# Crystals that contain sulfur: Debye temperature, elastic constant C33, elastic constant C13 and Young's modulus

Calculated values of Debye temperature, elastic constant C33, elastic constant C13 and Young's modulus for 16 crystals that contain sulfur follow. Method: rev-vdW-DF2. Program: CP2K.

| crystal | structure | elastic Debye temperature (K) | C33 (GPa) | C13 (GPa) | Young's modulus (GPa) |
|---|---|---|---|---|---|
| LiCSN | R3m | 233.38 | 66.80 | 11.9 | 13.2 |
| Hg2SeS | P-4m2 | 134.90 | 56.90 | 44.4 | 31.1 |
| CdHgS2 | P3m1 | 172.81 | 87.02 | 39.6 | 38.5 |
| Cd2SeS | P-4m2 | 187.98 | 61.93 | 46.0 | 39.6 |
| ZnCd3Se3S | R3m | 197.44 | 82.19 | 36.0 | 43.8 |
| GeSnS2 | R3m | 251.47 | 43.02 | 29.4 | 54.8 |
| LiGaS2 | I-42d | 332.70 | 63.91 | 39.8 | 55.6 |
| Ge4SeS3 | R3m | 286.30 | 41.42 | 28.7 | 64.5 |
| Pb2TeS | P4/mmm | 194.86 | 113.21 | 8.3 | 65.1 |
| Sn2Pb2TeSe2S | P4/mmm | 211.82 | 115.32 | 10.3 | 66.7 |
| Sn2TeS | P4/mmm | 234.80 | 116.64 | 7.0 | 66.8 |
| GeS | R3m | 314.31 | 43.89 | 28.5 | 70.4 |
| Cd2TeS | P4/mmm | 236.84 | 110.30 | 33.7 | 72.0 |
| Zn2SeS | P-4m2 | 297.32 | 88.02 | 53.4 | 75.1 |
| Ge2TeS | P4/mmm | 314.95 | 153.96 | 4.0 | 96.4 |
| Ge2SeS | R-3m | 358.28 | 101.68 | 38.8 | 108.5 |

A higher Debye temperature tends to go with a higher Young's modulus. LiGaS2 is an exception: its Debye temperature is higher than that of Cd2TeS (332.70 K against 236.84 K), yet its Young's modulus is lower (55.6 GPa against 72.0 GPa). Mean Young's modulus: 78.9 GPa for the 5 crystals that contain germanium, 51.6 GPa for the rest.